Effective electron mass, effective hole mass and band gap across crystals of space group R3m that contain oxygen

For 10 crystals of space group R3m that contain oxygen we calculated the effective electron mass, effective hole mass and band gap with r2SCAN in VASP 6.6.1, and the table collects those values. The structures weren't relaxed again. They had been relaxed with PBEsol before. You get the mean atomic mass straight from the formula, so it isn't a calculated result.

\begin{tabular}{lrrrr}
\hline
crystal & mean atomic mass (u) & electron mass (mₑ) & hole mass (mₑ) & band gap (eV) \\
\hline
LiSbTeO & 68.1 & 0.3 & 0.27 & 0.91 \\
ScBiO3 & 60.4 & 0.5 & 1.65 & 3.29 \\
ScAlBi2O6 & 58.6 & 0.4 & 1.54 & 3.07 \\
LiSbSeO & 55.9 & 0.4 & 0.60 & 1.56 \\
InGaZnO4 & 44.8 & 0.2 & 1.20 & 1.72 \\
LiSbSO & 44.2 & 0.5 & 0.68 & 1.71 \\
ScZnInO4 & 41.3 & 0.3 & 1.91 & 2.36 \\
Ca2SeSO2 & 37.2 & 0.6 & 0.75 & 0.33 \\
Sc2ZnO4 & 31.3 & 0.8 & 1.10 & 3.22 \\
Mg3AlInO6 & 28.2 & 0.4 & 3.73 & 2.15 \\
\hline
\end{tabular}

Among these crystals, ScBiO3 has the largest band gap, 3.29 eV, while Ca2SeSO2 has the smallest, 0.33 eV. If you sort by band gap, you'll see that the effective hole mass mostly goes up along with it, so a larger band gap tends to come with a larger effective hole mass. Not every crystal fits, though. Sc2ZnO4 has a band gap of 3.22 eV against 2.15 eV for Mg3AlInO6, but its effective hole mass, at 1.10 mₑ, is smaller than the 3.73 mₑ of Mg3AlInO6. In the series LiSbSO 1.71 eV, LiSbSeO 1.56 eV, LiSbTeO 0.91 eV, one element is swapped for the next one down its group, and the band gap decreases at each step.